Table: distance to the site's neighbours, gap between filled and empty levels and change in volume per atom of nitrogen-doped crystals

We look at 7 nitrogen-doped crystals. Their distance to the site's neighbours, gap between filled and empty levels and change in volume per atom were calculated with r2SCAN. The code was the unnamed code.

```
crystal     crystal structure                     defect  mean distance to neighbours (Å)  gap between filled and empty levels (eV)  change in volume (%)
Al2Ga2As3P              P-4m2  N-doped, cell of 32 atoms                           2.0167                                       0.8                −4.054
Y2CS                     R-3m  N-doped, cell of 28 atoms                           2.5242                                       0.0                −1.170
SrS                 rock salt  N-doped, cell of 54 atoms                           2.8839                                       0.0                −1.041
VS2O8                      R3  N-doped, cell of 33 atoms                           1.6188                                       0.7                −0.476
Li2PdO2                  Immm  N-doped, cell of 45 atoms                           2.0373                                       1.0                 0.514
LiNbO2               P6_3/mmc  N-doped, cell of 32 atoms                           2.0961                                       0.0                 0.750
GeO2                 P4_2/mnm  N-doped, cell of 24 atoms                           1.9186                                       1.7                 0.961
```

The distance to the site's neighbours ranges from 1.6188 Å for N-doped VS2O8 to 2.8839 Å for N-doped SrS. Compare gap between filled and empty levels and distance to the site's neighbours. In most cases, the crystal with the larger gap between filled and empty levels has the smaller distance to the site's neighbours. Compare N-doped Li2PdO2 with N-doped VS2O8. N-doped Li2PdO2 has the larger gap between filled and empty levels: 1.0 eV against 0.7 eV. Its distance to the site's neighbours is larger, though: 2.0373 Å against 1.6188 Å. Consider the 4 crystals that contain oxygen. On average their distance to the site's neighbours is 1.9177 Å. The remaining crystals average 2.4749 Å.